Calculated band gaps for crystals of space group C2/m

Below are band gaps of 6 crystals of space group C2/m. None of the values is measured. They were computed in VASP with r2SCANh. These calculations start from structures relaxed with r2SCAN+D3(BJ). The formula determines the mean atomic mass. No calculation was involved.

```json
[
  {"crystal": "HfMo2O8", "band gap (eV)": 4.24, "mean atomic mass (u)": 45.31},
  {"crystal": "ZrHfMo4O16", "band gap (eV)": 4.16, "mean atomic mass (u)": 41.34},
  {"crystal": "ZrMo2O8", "band gap (eV)": 4.11, "mean atomic mass (u)": 37.37},
  {"crystal": "PtSn2Se2S4", "band gap (eV)": 1.19, "mean atomic mass (u)": 79.85},
  {"crystal": "HfSn2Se2S4", "band gap (eV)": 1.18, "mean atomic mass (u)": 78.01},
  {"crystal": "Sb2TeSe2", "band gap (eV)": 0.43, "mean atomic mass (u)": 105.81}
]
```

Sorting by mean atomic mass roughly reverses the order by band gap. The crystals with a higher mean atomic mass mostly show a smaller band gap. Not every pair fits. For HfMo2O8, the mean atomic mass is 45.31 u, higher than the 37.37 u of ZrMo2O8. Its band gap of 4.24 eV is larger than the 4.11 eV of ZrMo2O8. A mean band gap of 0.93 eV holds for the 3 crystals that contain selenium. The remaining ones average 4.17 eV.